**Minimum direct gaps of crystals that contain selenium: Calculated Values**

The minimum direct gaps of 8 crystals that contain selenium were computed in FLEUR at the PBEsol level and are listed here. The geometries used here were relaxed with r2SCAN in an earlier step. Of the quantities shown, the mean atomic mass is the one set by the formula alone.

| crystal | minimum direct gap (eV) | mean atomic mass (u) |
|---|---|---|
| Mg2TeSe (I-42d) | 2.2 | 63.80 |
| Sr2CdSe2F2 (P-4m2) | 1.8 | 69.08 |
| AlAgSe2 (I-42d) | 1.1 | 73.20 |
| SnPbSeS (Amm2) | 0.7 | 109.24 |
| In4SeC2S (I-4) | 0.4 | 74.29 |
| GeSnSeS (R3m) | 0.4 | 75.59 |
| Cd5TeSe4 (I-4m2) | 0.3 | 100.55 |
| ZrPtSn2Se8 (C2/m) | 0.2 | 96.29 |

At 2.2 eV, the minimum direct gap of Mg2TeSe is the largest in the set, and at 0.2 eV, that of ZrPtSn2Se8 is the smallest. Crystals with a larger minimum direct gap mostly have a lower mean atomic mass. SnPbSeS and ZrPtSn2Se8 run against this tendency: SnPbSeS has the larger minimum direct gap (0.7 eV against 0.2 eV), yet its mean atomic mass is higher, 109.24 u against 96.29 u. For the rest of the table the mean minimum direct gap is 1.2 eV, compared with 0.4 eV for the 3 crystals that contain tin.